Crystals of four elements: mean nearest-neighbour distance, density and band gap

Listed below are 7 crystals of four elements. Their mean nearest-neighbour distance, density and band gap were calculated in VASP with PW91. Unlike the other columns, mean atomic mass follows directly from the formula.

| crystal | structure | mean nearest-neighbour distance (Å) | density (g/cm³) | band gap (eV) | mean atomic mass (u) |
|---|---|---|---|---|---|
| SrY2TiO6 | R32 | 2.040 | 4.49 | 2.150 | 41 |
| Sr2NbGaO6 | P4/mmm | 2.129 | 5.55 | 0.705 | 43 |
| Ba3ZrTi2O9 | P-3m1 | 2.186 | 5.98 | 2.006 | 50 |
| Ba3SrTa2O9 | P-3m1 | 2.192 | 6.96 | 3.453 | 67 |
| Ba2ZrTiO6 | P4/mmm | 2.198 | 5.98 | 1.758 | 51 |
| GaAuSeS | I2_12_12_1 | 2.412 | 6.66 | 0.000 | 94 |
| Cd4Te2SeS | P2/m | 2.889 | 6.64 | 0.000 | 102 |

Of all entries, Cd4Te2SeS has the largest mean nearest-neighbour distance and SrY2TiO6 the smallest mean nearest-neighbour distance, with 2.889 Å and 2.040 Å. Mostly, a crystal with a higher mean atomic mass also has a larger mean nearest-neighbour distance. An exception is Ba3SrTa2O9: its mean atomic mass is higher than that of Ba2ZrTiO6 (67 u against 51 u), yet its mean nearest-neighbour distance is smaller (2.192 Å against 2.198 Å).